The ionisation energy, band gap and electron affinity shown in the table for 7 sheets that contain sulfur are not measured but computed, using rVV10 as implemented in VASP. Before these calculations, the crystal structures had been relaxed with a different method, namely PBE+D3(BJ).

```
crystal	form	ionisation energy (eV)	band gap (eV)	electron affinity (eV)
MoS2	2 layers	5.5	1.18	4.4
GaInSeS	single layer	5.9	1.22	4.7
Hf3SeS5	single layer	6.1	0.96	5.2
Hf2SeS3	2 layers	6.0	0.76	5.3
Sn3Se2S4	single layer	6.2	0.89	5.3
SiSn3S8	2 layers	6.6	1.16	5.5
TiS2	3 layers	6.4	0.00	6.2
```

The two ends of the table in band gap are GaInSeS, with 1.22 eV, and TiS2, with 0.00 eV, the former having the largest band gap and the latter the smallest band gap. A general trend links the two properties, in that a larger electron affinity usually comes with a smaller band gap. SiSn3S8 and Hf2SeS3 run against this tendency. SiSn3S8 has the larger electron affinity (5.5 eV against 5.3 eV), while its band gap of 1.16 eV is larger than the 0.76 eV of Hf2SeS3.